## Crystals of four elements: band gap and effective hole mass

This entry covers 8 crystals of four elements. Their band gap and effective hole mass come from PBE calculations run in CP2K. All calculations start from structures that had already been relaxed with PBEsol. The mean atomic mass needs no calculation, since the formula alone fixes it.

| crystal | structure | mean atomic mass (u) | band gap (eV) | hole mass (mₑ) |
|---|---|---|---|---|
| MgZnCd2Te4 | I-4 | 103.11 | 1.29 | 0.22 |
| Al6Sb3As2P | P3m1 | 59.00 | 0.49 | 0.26 |
| LaGa2FeO6 | I-42m | 43.02 | 0.68 | 1.00 |
| NaLaZr2O6 | I-42m | 44.03 | 3.75 | 1.22 |
| Si4GePbN8 | Pm | 36.02 | 1.76 | 1.58 |
| KY2AgO4 | C2/m | 48.60 | 2.13 | 1.74 |
| HfTiSn2O8 | I-42m | 49.31 | 2.34 | 3.53 |
| Na4TlBrCl4 | R-3m | 51.80 | 3.47 | 4.33 |

Of all the crystals listed, Na4TlBrCl4 comes out with the largest effective hole mass (4.33 mₑ), while MgZnCd2Te4 has the smallest (0.22 mₑ). Crystals with a larger effective hole mass mostly have a larger band gap as well. KY2AgO4 does not fit this tendency. Its effective hole mass is larger than that of NaLaZr2O6 (1.74 mₑ against 1.22 mₑ), yet its band gap is smaller (2.13 eV against 3.75 eV).